### Band gap and formation energy of crystals of space group I2_12_12_1

For 9 crystals of space group I2_12_12_1, the band gap and formation energy were calculated with PBE using Quantum ESPRESSO 7.5, and the results are given below. The mean atomic mass was not a result of the calculations. It followed directly from the formula.

```
crystal	band gap (eV)	formation energy (eV/atom)	mean atomic mass (u)
InAuSeS	0.000	-0.30	105.7
InAgAsCl	0.149	-0.30	83.3
InCuSeS	0.000	-0.46	72.3
ZnCdSeS	1.000	-0.68	72.2
AlGa3Sb2P2	0.219	-0.25	67.7
GaCuAsCl	0.203	-0.27	60.9
AlGa3As2P2	1.138	-0.42	56.0
AlGaPN	1.791	-0.58	35.4
MgZnGeO4	2.524	-1.91	32.3
```

- Averaged over the 3 crystals that contain indium, the band gap was 0.050 eV. For the remaining crystals the mean was 1.146 eV.
- As a tendency, the band gap was smaller for crystals with a higher mean atomic mass.
- ZnCdSeS and GaCuAsCl did not follow this tendency. ZnCdSeS had the higher mean atomic mass of the two (72.2 u against 60.9 u), but its band gap of 1.000 eV was larger than the 0.203 eV of GaCuAsCl.

With PBE, calculated band gaps usually came out smaller than measured values. Whether each of these crystals can actually be made was not shown by the calculations. Some of them exist only on paper.